### Crystals that contain lithium: volume per atom and Young's modulus

This page gathers volume per atom and Young's modulus for 10 crystals that contain lithium. None of these numbers are measured. They come from PET-OMat-S calculations run in UPET. Unlike the other columns, the mean atomic mass is taken from the formula and not from the calculations.

| crystal | structure | volume per atom (Å³) | mean atomic mass (u) | Young's modulus (GPa) |
|---|---|---|---|---|
| Li2AlGaTe4 | Pc | 30.695 | 77.62 | 35.05 |
| LiMgCdPd | F-43m | 17.331 | 62.52 | 57.39 |
| LiRu3Si2 | P6/mmm | 15.744 | 61.05 | 108.84 |
| Na4Li8HgPb3 | Pm-3m | 21.666 | 60.60 | 33.62 |
| Li3Bi | Fm-3m | 18.998 | 57.45 | 47.41 |
| NaLiTaO2 | P3m1 | 12.767 | 48.58 | 88.07 |
| LiBeSb | P4/nmm | 17.967 | 45.90 | 47.21 |
| K2LiAs | Cmcm | 31.116 | 40.01 | 21.02 |
| Li2FeCuO4 | I-4m2 | 8.944 | 24.66 | 202.04 |
| Li3FeN2 | Ibam | 9.058 | 17.45 | 163.07 |

On the whole, a higher Young's modulus goes with a smaller volume per atom in this table. Expect some exceptions. Not every pair follows this. For Li2AlGaTe4 the Young's modulus is 35.05 GPa and the volume per atom is 30.695 Å³. For Na4Li8HgPb3 they are 33.62 GPa and 21.666 Å³. So the higher Young's modulus here comes with the larger volume per atom. Among these crystals, Li2FeCuO4 has the highest Young's modulus (202.04 GPa) and K2LiAs the lowest (21.02 GPa).

Keep in mind that not every crystal listed here has necessarily been made. Some are known only from calculations, and these calculations cannot show whether they can be made.